The table lists the maximum atomic spin moment and change in volume per atom of 11 point defects in crystals that contain zirconium, calculated with r2SCAN+rVV10 in the unnamed plane-wave code.

| crystal | crystal structure | defect | max. spin moment of an atom (μB) | change in volume (%) |
|---|---|---|---|---|
| Zr2HfTiO8 | C222 | 25% V | 0.751 | -2.83 |
| BaZrO3 | cubic perovskite | Fe-doped, cell of 40 atoms | 3.431 | -2.17 |
| ZrO2 | P2_1/c | 25% Ru | 1.251 | -1.62 |
| ZrSiO4 | I4_1/amd | W-doped, cell of 48 atoms | 1.191 | -0.53 |
| ZrS2 | CdI2 type | Ge-doped, cell of 27 atoms | 0.751 | -0.32 |
| ZrPtTeS3 | P3m1 | V-doped, cell of 24 atoms | 1.341 | -0.10 |
| ZrNi2Si2 | I4/mmm | Co-doped, cell of 25 atoms | 1.119 | -0.02 |
| BaZr2SnO6 | Pmm2 | Au-doped, cell of 40 atoms | 0.212 | 0.89 |
| Ba4Zr3O10 | I4/mmm | Cs-doped, cell of 34 atoms | 0.349 | 1.30 |
| Ba2ZrO4 | I4/mmm | P-doped, cell of 35 atoms | 0.454 | 4.92 |
| ZrP2S6 | P4_2/m | Pb-doped, cell of 36 atoms | 0.360 | 5.38 |

The largest change in volume per atom belongs to Pb-doped ZrP2S6 (5.38 %) and the smallest to Zr2HfTiO8 with 25% V (-2.83 %). There is a general tendency for the maximum atomic spin moment to decrease as the change in volume per atom increases. V-doped ZrPtTeS3 and Zr2HfTiO8 with 25% V go against this: V-doped ZrPtTeS3 has the larger change in volume per atom (-0.10 % against -2.83 %), yet its maximum atomic spin moment is larger (1.341 μB against 0.751 μB).